Each of the 10 films with (110) faces that contain oxygen in this table has its surface energy, work function and mean nearest-neighbour distance given, calculated with PBEsol in Quantum ESPRESSO.

```
crystal         crystal structure    film  surface energy (J/m²)  work function (eV)  mean nearest-neighbour distance (Å)
NbO(110)                    Pm-3m   4.0 Å                  2.921                3.19                                1.990
RuO2(110)                    Pa-3   6.8 Å                  1.901                4.90                                1.888
Zr2CO(110)                 P4/mmm   4.6 Å                  1.567                2.60                                2.238
LaO(110)                rock salt   5.4 Å                  1.510                2.57                                2.464
PbO2(110)                  rutile   3.5 Å                  1.036                6.41                                2.150
NbVO4(110)                 I4_1md   7.0 Å                  1.024                5.28                                1.881
NiO2(110)                    I4/m  13.3 Å                  0.789                7.46                                1.844
Ba2LiOsO6(110)              Fm-3m   5.7 Å                  0.673                3.94                                2.029
ZnCdO2(110)                P4/mmm   4.5 Å                  0.565                4.77                                2.139
NaAgO(110)           half-Heusler   9.9 Å                  0.200                3.48                                2.243
```

The work function ranges from 2.57 eV for LaO(110) up to 7.46 eV for NiO2(110). Crystals with a larger work function mostly have a smaller mean nearest-neighbour distance. Compare PbO2(110) and NbO(110). The work function of PbO2(110) is larger, 6.41 eV against 3.19 eV, but its mean nearest-neighbour distance is larger: 2.150 Å against 1.990 Å.